**Crystals of space group Pm compared by density and volume per atom**

We calculated the density and volume per atom of 11 crystals of space group Pm with AM05, running the calculations in SIESTA. The table gathers the results. The mean atomic mass was not calculated in the usual sense. You can get it from the formula alone.

| crystal | density (g/cm³) | volume per atom (Å³) | mean atomic mass (u) |
|---|---|---|---|
| In4Sb2AsP | 5.4 | 31.3 | 101 |
| Al5Ga3Sb4As4 | 4.4 | 26.4 | 71 |
| Al3GaSb2As2 | 4.3 | 26.4 | 68 |
| Si4GeSn3 | 4.3 | 25.9 | 68 |
| Ga3InAs3P | 5.0 | 24.0 | 72 |
| Ga4SbAsP2 | 4.8 | 23.2 | 67 |
| SiGe5P8 | 3.4 | 22.6 | 46 |
| NiPt3Si4 | 11.1 | 14.1 | 95 |
| Hf2SiGe3N8 | 6.3 | 13.5 | 51 |
| SiGePb2O8 | 7.7 | 11.6 | 54 |
| ScAlB2N4 | 3.5 | 8.8 | 19 |

In this table, volume per atom and mean atomic mass tend to move in the same direction, with a larger volume per atom in most cases pairing with a higher mean atomic mass. Not every pair follows this rule. Al3GaSb2As2 has a larger volume per atom than NiPt3Si4 (26.4 Å³ against 14.1 Å³), yet its mean atomic mass is lower: 68 u against 95 u. The same kind of deviation appears for SiGe5P8 and SiGePb2O8. Although SiGe5P8 has the larger volume per atom of the two (22.6 Å³ versus 11.6 Å³), its mean atomic mass is lower: 46 u for SiGe5P8 and 54 u for SiGePb2O8. Of all the crystals listed, In4Sb2AsP has the largest volume per atom and ScAlB2N4 the smallest volume per atom, with 31.3 Å³ and 8.8 Å³.

It is worth remembering that not all of these crystals may be possible to make. Calculations like these cannot tell us that, and some exist only on paper.